The table below lists the minimum direct gap and mean nearest-neighbour distance of 12 single layers, calculated with PW91 in VASP 6.6.1.

```
crystal     minimum direct gap (eV)  mean nearest-neighbour distance (Å)
MoTeS                         0.382                                2.540
GeBiSbTe4                     0.543                                3.013
GeSb2Te4                      0.549                                2.992
GeSeS                         0.700                                2.497
CdSn3O4                       1.723                                2.232
Al3GaIn2S9                    1.846                                2.366
SrSn3O4                       1.902                                2.227
BiTeI                         1.904                                3.145
YTeI                          2.456                                3.060
GeSn3O4                       2.684                                2.164
Sn3PbO4                       2.686                                2.247
CdCl2                         3.884                                2.674
```

- CdCl2 has the largest minimum direct gap, 3.884 eV, and MoTeS the smallest, 0.382 eV.
- In this table, minimum direct gap and mean nearest-neighbour distance show no clear relation.
- Take the 3 crystals that contain sulfur. Their mean minimum direct gap is 0.976 eV, against 2.037 eV for the others.
- A similar minimum direct gap does not mean a similar mean nearest-neighbour distance. SrSn3O4 and BiTeI have a minimum direct gap of 1.902 eV and 1.904 eV, but a mean nearest-neighbour distance of 2.227 Å and 3.145 Å.